Table of maximum shift of a host atom and outward shift of the neighbours for tin vacancies

Each row of the table corresponds to one of 7 tin vacancies and gives its maximum shift of a host atom and outward shift of the neighbours. The values were calculated with PET-OMat-S using UPET.

| crystal | crystal structure | defect | max. shift of a host atom (Å) | mean outward shift of neighbours (Å) |
|---|---|---|---|---|
| SiSn5 | P-3m1 | Sn vacancy (site 5 of 5), cell of 35 atoms | 0.67 | -0.6 |
| Mg2SiSnN4 | I-4 | Sn vacancy, cell of 31 atoms | 0.23 | 0.2 |
| SnC | P6_3mc | Sn vacancy (site 2 of 2), cell of 31 atoms | 0.19 | 0.2 |
| SiSn3O8 | Cmmm | Sn vacancy (site 1 of 2), cell of 23 atoms | 0.16 | 0.1 |
| Au5Sn | R32 | Sn vacancy, cell of 23 atoms | 0.10 | -0.1 |
| Ni3Sn | Cu3Au type | Sn vacancy, cell of 31 atoms | 0.08 | -0.1 |
| Al3Ni4Sn | Im-3m | Sn vacancy, cell of 31 atoms | 0.08 | -0.1 |

In this table, the outward shift of the neighbours and the maximum shift of a host atom show no clear relation to each other. The 3 crystals that contain silicon have a mean maximum shift of a host atom of 0.35 Å, compared with 0.11 Å for the rest.